### Crystals that contain tungsten: volume per atom and density

We calculated the volume per atom and density of 17 crystals that contain tungsten. The method was PBEsol. The program was VASP. The results are collected in the table below.

```
crystal	structure	volume per atom (Å³)	density (g/cm³)
WSnSe5	I4mm	44.83	3.7
NbAl10W	R-3	15.58	4.9
Ti3WSi4	Pmmm	14.18	6.4
WSnO5	Amm2	14.04	6.5
W2Se3O3	Cmmm	20.32	6.7
Ti2InW	P4/mmm	17.00	9.6
CoW2Si3Ge3	I4mm	13.63	9.9
Nb3WMo3	R3m	16.69	10.7
HfAlWC	P-6m2	14.45	11.5
WMo5	P4/mmm	15.41	11.9
TiW	Cmm2	15.81	12.2
WMo3	Cmmm	15.46	12.7
WMoN2	Pmm2	10.02	12.8
TiTa2W	C2/c	16.71	14.8
WMo	Cmm2	15.54	15.0
Nb2W3	Fmmm	16.29	15.0
HfW2	cubic Laves	17.88	16.9
```

We looked for a connection between the volume per atom and the density. In this table, none is clearly visible. The density of a crystal follows from a simple formula. It equals the mean atomic mass over the volume per atom. If the mass is in u and the volume in Å³, a factor of 1.6605 converts the result to g/cm³.

Compare NbAl10W and TiW. Their volume per atom is almost the same, 15.58 Å³ and 15.81 Å³. Their density is clearly different, 4.9 g/cm³ and 12.2 g/cm³. Which crystal has the largest volume per atom? The answer is WSnSe5, with 44.83 Å³. The smallest volume per atom is found for WMoN2, with 10.02 Å³.